## Calculated density of states near the Fermi level and defect formation energy across point defects in crystals that contain boron

Calculations with PBE in SIESTA 5.4.2 supply the density of states near the Fermi level and defect formation energy of 7 point defects in crystals that contain boron, which the following table sets side by side.

```
crystal  crystal structure                               defect  DOS within 0.4 eV of the Fermi level (states/eV per atom)  defect formation energy (eV)
LaB6                 Pm-3m    La interstitial, cell of 29 atoms                                                       0.19                          9.77
ZrAlB4                Pmmm  Al-on-Zr antisite, cell of 24 atoms                                                       0.19                          3.27
TaWB2                 R-3m     C interstitial, cell of 29 atoms                                                       0.30                          2.24
CoNiB2                Amm2         Co vacancy, cell of 23 atoms                                                       0.46                          1.77
FeNiB2              Pmn2_1         Fe vacancy, cell of 31 atoms                                                       0.44                          1.59
LiB2C4                Cmmm    C-on-B antisite, cell of 28 atoms                                                       0.15                         -1.53
YB2                 P6/mmm     O interstitial, cell of 25 atoms                                                       0.29                         -1.94
```

Knowing the defect formation energy of a crystal here tells us little about its density of states near the Fermi level. The highest density of states near the Fermi level belongs to the Co vacancy in CoNiB2 (0.46 states/eV per atom) and the lowest to the C-on-B antisite in LiB2C4 (0.15 states/eV per atom).

These are neutral defects, with energies given for atoms exchanged with the pure elements.